For 10 magnesium-doped crystals, the change in volume per atom and distance to the site's neighbours given below were calculated with PET-OMat-S in UPET 0.3.1.

| crystal | crystal structure | defect | change in volume (%) | mean distance to neighbours (Å) |
|---|---|---|---|---|
| AlBN2 | P3m1 | Mg-doped, −2% biaxial strain in the (0001) plane, cell of 32 atoms | 0.96 | 1.91 |
| YAlGaInO6 | R3 | Mg-doped, cell of 40 atoms | -1.01 | 2.18 |
| GaInP2 | P-4m2 | Mg-doped, cell of 32 atoms | -0.39 | 2.52 |
| Al5InN6 | Cm | Mg-doped, cell of 36 atoms | 1.52 | 2.08 |
| Al2InAsP2 | P3m1 | Mg-doped, cell of 24 atoms | -0.23 | 2.50 |
| Si3Sn | R3m | Mg-doped, cell of 32 atoms | 1.87 | 2.63 |
| GaIn3P4 | Pmm2 | Mg-doped, +1.5% biaxial strain in the (001) plane, cell of 32 atoms | -0.26 | 2.54 |
| Li2NbMn3O8 | C2/m | Mg-doped, cell of 28 atoms | -1.69 | 2.11 |
| Al2SiO5 | P-1 | Mg-doped, cell of 32 atoms | 2.48 | 2.05 |
| Cd5HgSe5S | R3 | Mg-doped, cell of 24 atoms | -0.93 | 2.59 |

The change in volume per atom and the distance to the site's neighbours show no clear relation in this table. No crystal in the table exceeds Mg-doped Al2SiO5 in change in volume per atom, at 2.48 %, and none falls below Mg-doped Li2NbMn3O8, at -1.69 %.